Mean nearest-neighbour distance, density of states near the Fermi level and surface energy for a set of films that contain tungsten

This table holds calculated values of the mean nearest-neighbour distance, density of states near the Fermi level and surface energy for 6 films that contain tungsten, obtained with rev-vdW-DF2 in CP2K.

```
crystal      crystal structure    film  mean nearest-neighbour distance (Å)  DOS within 0.2 eV of the Fermi level (states/eV per atom)  surface energy (J/m²)
NbW2(10-10)          CdI2 type   7.8 Å                                 2.61                                                        0.9                  3.653
WMo(010)                  Cmmm  11.1 Å                                 2.68                                                        0.8                  3.349
WMo2(001)                 Fmmm   6.7 Å                                 2.67                                                        1.0                  3.188
WSi2(001)               I4/mmm  11.7 Å                                 2.58                                                        0.5                  2.697
WSiGe(110)                I4mm   9.2 Å                                 2.56                                                        0.6                  2.157
WP2(100)                  C2/m  14.9 Å                                 2.42                                                        0.5                  1.833
```

The surface energy is highest for NbW2(10-10), at 3.653 J/m², and lowest for WP2(100), at 1.833 J/m². Crystals with a higher surface energy tend to have a larger mean nearest-neighbour distance as well, though the relation is not strict. An exception is NbW2(10-10): its surface energy of 3.653 J/m² is higher than that of WMo(010) (3.349 J/m²), while its mean nearest-neighbour distance of 2.61 Å is smaller than that of WMo(010) (2.68 Å).